# Table of mean nearest-neighbour distances for crystals that contain molybdenum

Here we list 11 crystals that contain molybdenum together with their mean nearest-neighbour distances. The values are results of PET-OMat-S calculations that we run in UPET 0.3.1. We take the mean atomic mass from the formula, not from the calculations.

```
crystal            mean atomic mass (u)  mean nearest-neighbour distance (Å)
WMoGe4 (P4/mmm)                      95                                 2.69
ZrMn2Ru4Mo (R-3m)                    88                                 2.64
Mo5Ge3 (I4/mcm)                      87                                 2.58
Ru3MoSi2 (P4/mmm)                    76                                 2.54
Cu3Mo (P-6m2)                        72                                 2.58
NbWMoC3 (P-6m2)                      68                                 2.21
Ti3Cu5Mo2 (P3m1)                     65                                 2.65
Ti2TaMoSi4 (Pmm2)                    61                                 2.62
Ta2VMoO8 (Cm)                        53                                 1.93
TiMoC2 (P3m1)                        42                                 2.17
MoSiC2 (P6_3mc)                      37                                 1.93
```

Crystals with a higher mean atomic mass mostly have a larger mean nearest-neighbour distance as well. The tendency does not hold for Mo5Ge3 and Ti3Cu5Mo2. With 87 u against 65 u, Mo5Ge3 has the higher mean atomic mass, yet its mean nearest-neighbour distance (2.58 Å) is smaller than that of Ti3Cu5Mo2 (2.65 Å). Ru3MoSi2 and Ti2TaMoSi4 likewise go against it. With 76 u, Ru3MoSi2 has a higher mean atomic mass than Ti2TaMoSi4 with 61 u, yet the mean nearest-neighbour distance of Ru3MoSi2 (2.54 Å) is smaller than that of Ti2TaMoSi4 (2.62 Å).